# Density of states near the Fermi level and defect formation energy of point defects in crystals that contain iridium

The table lists the density of states near the Fermi level and defect formation energy of 13 point defects in crystals that contain iridium, calculated with PBEsol in VASP.

| crystal | crystal structure | defect | DOS within 0.4 eV of the Fermi level (states/eV per atom) | defect formation energy (eV) |
|---|---|---|---|---|
| CaIrO3 | Cmcm | B interstitial, cell of 31 atoms | 0.41 | −0.805 |
| AgIrSi2 | Pmn2_1 | Ir vacancy, cell of 31 atoms | 0.32 | 1.828 |
| Ir3Te4Se4 | P-1 | Se interstitial, cell of 34 atoms | 0.45 | 2.616 |
| LiBeCuIr | F-43m | Li-on-Be antisite, cell of 32 atoms | 0.29 | 1.390 |
| Al5Cu4Ir | P4/m | Cu vacancy, cell of 29 atoms | 0.25 | 0.295 |
| YIr2Si2 | P4/nmm | Ir-on-Y antisite, cell of 30 atoms | 0.46 | 4.729 |
| TaCo2Ir | P4/mmm | Ir vacancy, cell of 31 atoms | 0.91 | 3.070 |
| LiAgIr2O6 | R3 | Ir vacancy (site 1 of 2), cell of 39 atoms | 0.60 | 1.872 |
| ZnAlIr4B4 | C2/m | H interstitial, cell of 31 atoms | 0.21 | 0.923 |
| IrSnO4 | I4_1md | O interstitial, cell of 25 atoms | 0.38 | 2.442 |
| TaIr3 | Cu3Au type | Ir vacancy, cell of 31 atoms | 0.48 | 3.519 |
| Ir3W | P6_3/mmc | N interstitial, cell of 25 atoms | 0.60 | 3.051 |
| Al4CuIr | I422 | Ir vacancy, cell of 23 atoms | 0.39 | 2.715 |

With some exceptions, the crystals with higher densities of states near the Fermi level are also those with higher defect formation energies. The tendency does not hold for the B interstitial in CaIrO3 and the Ir vacancy in AgIrSi2. The density of states near the Fermi level of the B interstitial in CaIrO3, 0.41 states/eV per atom, is higher than that of the Ir vacancy in AgIrSi2, 0.32 states/eV per atom, but its defect formation energy, −0.805 eV, is lower than the 1.828 eV of the Ir vacancy in AgIrSi2. The Ir-on-Y antisite in YIr2Si2 has the highest defect formation energy in the table (4.729 eV). The lowest defect formation energy is found for the B interstitial in CaIrO3 (−0.805 eV). The defects are neutral, and their energies refer to atoms exchanged with the pure elements.